### Worked example: maximum atomic spin moment and density of crystals of space group P4/mmm

We begin with a table of 10 crystals of space group P4/mmm, giving the maximum atomic spin moment and density of each as calculated with PBEsol in the program GPAW.

| crystal | max. spin moment of an atom (μB) | density (g/cm³) |
|---|---|---|
| VMn2FeO6 | 4.4 | 5.1 |
| La2VZnO6 | 0.8 | 6.9 |
| BaMnCu2 | 3.6 | 7.0 |
| Al2CoRh | 0.2 | 7.3 |
| Fe6NiGe | 2.4 | 8.5 |
| Fe6CoGe | 2.4 | 8.6 |
| Fe9NiPd2 | 2.8 | 8.9 |
| Fe5Co3Pd2 | 3.0 | 9.2 |
| Fe6PtGe | 2.3 | 10.5 |
| MnFe2CoPt2 | 3.5 | 13.1 |

Knowing the maximum atomic spin moment of a crystal in this table tells us little about its density. It should be borne in mind that such calculations cannot tell us whether every one of these crystals can be made. Some exist only on paper.